### Computed change in volume per atom and distance to the site's neighbours of point defects in crystals that contain selenium

The table lists change in volume per atom and distance to the site's neighbours for 10 point defects in crystals that contain selenium, all calculated with PBE+D3(BJ) in GPAW 26.7.0.

| crystal | crystal structure | defect | change in volume (%) | mean distance to neighbours (Å) |
|---|---|---|---|---|
| In4Se3S | P3m1 | 8.33% Bi | 1.5 | 2.9266 |
| WMoSe4 | P-3m1 | 25% Bi | 3.3 | 2.9177 |
| HfSeS | Cm | 16.7% Sb | −0.5 | 2.8769 |
| PtSnSe3S | P3m1 | Sb-doped, cell of 24 atoms | 0.5 | 2.8601 |
| SnSeS | P3m1 | As-doped, cell of 24 atoms | −2.0 | 2.7161 |
| W2Mo2Se5S3 | P3m1 | Sc-doped, cell of 36 atoms | 1.3 | 2.5964 |
| Hf4Te3Se5 | Cm | 20% P | −3.8 | 2.5663 |
| InSe | R3m | S-doped, cell of 28 atoms | −0.7 | 2.5457 |
| WMoTeSe3 | P3m1 | V-doped, cell of 24 atoms | −0.8 | 2.4956 |
| Se | P3_221 | 5.56% P | −3.1 | 2.3223 |

The change in volume per atom ranged from −3.8 % for Hf4Te3Se5 with 20% P to 3.3 % for WMoSe4 with 25% Bi. In most pairs of crystals, the one with the larger distance to the site's neighbours also had the larger change in volume per atom. The comparison of HfSeS with 16.7% Sb with Sc-doped W2Mo2Se5S3 ran the other way. With 2.8769 Å against 2.5964 Å, HfSeS with 16.7% Sb had the larger distance to the site's neighbours, yet its change in volume per atom of −0.5 % was smaller than the 1.3 % of Sc-doped W2Mo2Se5S3. Of the crystals listed, 3 contain molybdenum. Their mean change in volume per atom was 1.3 %, that of the others −1.2 %.